# Calculated minimum direct gap, electron affinity and ionisation energy of films with (110) faces

In this section we turn to 13 films with (110) faces, whose minimum direct gap, electron affinity and ionisation energy were calculated with rSCAN using VASP 6.6.1 and are set out in the table below. Before these calculations were made, the structures had been relaxed with a different method, PBE.

| crystal | crystal structure | film | minimum direct gap (eV) | electron affinity (eV) | ionisation energy (eV) |
|---|---|---|---|---|---|
| C(110) | diamond | 5.1 Å, H-capped | 2.7 | 0.9 | 3.624 |
| PbS(110) | rock salt | 12.7 Å | 1.4 | 3.4 | 4.825 |
| Na2Se(110) | antifluorite | 19.4 Å | 2.5 | 2.5 | 4.873 |
| PbSe(110) | rock salt | 17.6 Å | 1.1 | 3.8 | 4.891 |
| RbNaHI(110) | P4mm | 12.3 Å | 3.7 | 1.4 | 4.910 |
| AlSb(110) | zinc blende | 6.6 Å | 0.6 | 5.0 | 5.169 |
| CsI(110) | CsCl type | 16.5 Å | 3.9 | 1.3 | 5.230 |
| InN(110) | zinc blende | 14.3 Å | 0.4 | 5.0 | 5.445 |
| CdS(110) | zinc blende | 6.3 Å | 2.1 | 4.1 | 6.215 |
| AgGaS2(110) | I-42d | 6.1 Å | 2.2 | 4.1 | 6.302 |
| TiSnS4(110) | Imma | 10.2 Å | 1.1 | 5.5 | 6.585 |
| LiBO2(110) | I-42d | 7.4 Å | 6.5 | 0.7 | 6.899 |
| Na2BrF(110) | P4/mmm | 8.4 Å | 5.2 | 1.8 | 6.936 |

The electron affinity and the minimum direct gap tend to run in opposite directions: where the electron affinity is larger, the minimum direct gap is mostly smaller. A departure from this tendency is seen for Na2BrF(110) and C(110). Of the two, Na2BrF(110) has the larger electron affinity, 1.8 eV compared with 0.9 eV, whereas its minimum direct gap, 5.2 eV, is larger than the 2.7 eV of C(110).

A mean minimum direct gap of 3.8 eV is found for the 3 crystals that contain sodium, and of 2.2 eV for the rest. Of the crystals listed, LiBO2(110) has the largest minimum direct gap, 6.5 eV, and InN(110) the smallest, at 0.4 eV.